This table lists the lattice parameter a, density and formation energy of 7 crystals of space group P4mm that contain nitrogen, calculated with rev-vdW-DF2 in VASP 6.6.1. Unlike the other columns, the mean atomic mass is obtained from the formula alone.

| crystal | a (Å) | density (g/cm³) | formation energy (eV/atom) | mean atomic mass (u) |
|---|---|---|---|---|
| Ta3Nb3CN5 | 3.102 | 11.5 | -1.0169 | 75.3 |
| Hf3Nb3CN5 | 3.177 | 10.9 | -1.4103 | 74.7 |
| NbCr2WN2 | 2.994 | 10.4 | -0.5428 | 68.1 |
| HfNbCr2N2 | 3.062 | 9.7 | -1.0368 | 67.2 |
| Nb3Mo3CN5 | 3.045 | 8.5 | -0.6744 | 54.1 |
| NbCr2MoN2 | 2.995 | 8.2 | -0.5998 | 53.5 |
| TiNbCr2N2 | 2.991 | 7.0 | -1.0298 | 45.5 |

Values of the lattice parameter a lie between 2.991 Å, for TiNbCr2N2, and 3.177 Å, for Hf3Nb3CN5. The density and the lattice parameter a broadly increase together: where the density is higher, the lattice parameter a is usually larger.

The tendency does not hold for NbCr2WN2 and Nb3Mo3CN5. Although the density of NbCr2WN2 is higher (10.4 g/cm³ compared with 8.5 g/cm³), its lattice parameter a, 2.994 Å, is smaller than that of Nb3Mo3CN5, 3.045 Å. The 4 crystals that contain chromium have a mean lattice parameter a of 3.010 Å, compared with 3.108 Å for the others.